## Crystals that contain aluminium: volume per atom, bulk modulus and elastic constant C44

The table below lists the volume per atom, bulk modulus and elastic constant C44 of 12 crystals that contain aluminium, all of which were calculated with PET-OMat-S in UPET 0.3.1.

```
crystal      structure  volume per atom (Å³)  bulk modulus (GPa)  C44 (GPa)
Al2CoPt         P4/mmm                13.229              174.42      99.60
Sc3AlN4           R-3m                10.760              202.27     129.89
VAlSb           P3_112                16.985              126.72      81.32
Al6Co2NiIr3      P-3m1                12.884              192.97      47.26
Zn2AlAuTe4       I-42m                30.199               44.69      26.61
Al2In5As3P4        R3m                26.015               58.42      27.28
Al4SbAsP2          I-4                23.560               68.62      50.71
CrAl2FeGe2       P-4m2                14.996              106.23      58.36
HfAl3Co4         Im-3m                12.703              166.01     103.97
Zr6AlSn           Pm-3                21.809               93.27      33.06
Mn4Al5Co        P4/mmm                12.935              146.38     121.92
Al4As3P         P6_3mc                22.823               69.07      35.87
```

The elastic constant C44 ranges from 26.61 GPa for Zn2AlAuTe4, which has the lowest elastic constant C44, up to 129.89 GPa for Sc3AlN4, which has the highest elastic constant C44. There is a tendency in the table for a larger volume per atom to go together with a lower elastic constant C44, even if not every crystal fits it.

When VAlSb and Al6Co2NiIr3 are compared, the tendency is reversed: VAlSb has the larger volume per atom, 16.985 Å³ against 12.884 Å³, yet its elastic constant C44 is higher, 81.32 GPa against 47.26 GPa. Although the volume per atom of Al6Co2NiIr3 (12.884 Å³) is almost equal to that of Mn4Al5Co (12.935 Å³), the two crystals differ clearly in elastic constant C44, with 47.26 GPa and 121.92 GPa. A mean elastic constant C44 of 37.95 GPa is found for the 3 crystals that contain phosphorus, against 78.00 GPa for all the others.